**Calculated density and volume per atom: crystals of three elements**

Here 14 crystals of three elements are listed with density and volume per atom. These values were calculated in the unnamed code with HISS. Mean atomic masses come from the chemical formula alone.

```json
[
  {"crystal": "Ba7CaPb16 (Pm)", "density (g/cm³)": 7.9, "volume per atom (Å³)": 37.787, "mean atomic mass (u)": 179.9},
  {"crystal": "BaCa7Pb16 (Pm)", "density (g/cm³)": 8.1, "volume per atom (Å³)": 32.069, "mean atomic mass (u)": 155.5},
  {"crystal": "AuPdSn4 (P4/mmm)", "density (g/cm³)": 9.1, "volume per atom (Å³)": 23.663, "mean atomic mass (u)": 129.7},
  {"crystal": "TiTa2N (P4/nmm)", "density (g/cm³)": 12.5, "volume per atom (Å³)": 14.036, "mean atomic mass (u)": 105.9},
  {"crystal": "TiPtGe (half-Heusler)", "density (g/cm³)": 10.2, "volume per atom (Å³)": 17.182, "mean atomic mass (u)": 105.2},
  {"crystal": "NiTeSe (P3m1)", "density (g/cm³)": 7.2, "volume per atom (Å³)": 20.491, "mean atomic mass (u)": 88.4},
  {"crystal": "NbMoSi (P-62m)", "density (g/cm³)": 8.0, "volume per atom (Å³)": 15.024, "mean atomic mass (u)": 72.3},
  {"crystal": "Ba3AlO5 (I4/mcm)", "density (g/cm³)": 5.8, "volume per atom (Å³)": 16.627, "mean atomic mass (u)": 57.7},
  {"crystal": "Ga2AsN (Cm)", "density (g/cm³)": 6.0, "volume per atom (Å³)": 15.890, "mean atomic mass (u)": 57.1},
  {"crystal": "HfGeO4 (I4_1/a)", "density (g/cm³)": 8.6, "volume per atom (Å³)": 10.186, "mean atomic mass (u)": 52.5},
  {"crystal": "GaAgO2 (R-3m)", "density (g/cm³)": 7.3, "volume per atom (Å³)": 11.839, "mean atomic mass (u)": 52.4},
  {"crystal": "Ga2PN (P4/mmm)", "density (g/cm³)": 5.9, "volume per atom (Å³)": 12.951, "mean atomic mass (u)": 46.1},
  {"crystal": "Sr2SiO4 (I4/mmm)", "density (g/cm³)": 5.4, "volume per atom (Å³)": 11.788, "mean atomic mass (u)": 38.2},
  {"crystal": "B4AsP3 (Cm)", "density (g/cm³)": 3.7, "volume per atom (Å³)": 11.926, "mean atomic mass (u)": 26.4}
]
```

The volume per atom is largest for Ba7CaPb16 (37.787 Å³). It is smallest for HfGeO4 (10.186 Å³). Where the volume per atom is larger, the mean atomic mass is usually higher too. The tendency fails for Ba3AlO5 and TiTa2N. The volume per atom is 16.627 Å³ for Ba3AlO5 and 14.036 Å³ for TiTa2N. The mean atomic mass is 57.7 u for Ba3AlO5 and 105.9 u for TiTa2N, so that of Ba3AlO5 is lower. The comparison of B4AsP3 with HfGeO4 gives one more exception. The volume per atom is 11.926 Å³ for B4AsP3 and 10.186 Å³ for HfGeO4, so B4AsP3 has the larger value. The mean atomic mass is 26.4 u for B4AsP3 and 52.5 u for HfGeO4, which makes it lower for B4AsP3. The 3 crystals that contain barium have a mean volume per atom of 28.828 Å³. For the others the mean is 14.998 Å³.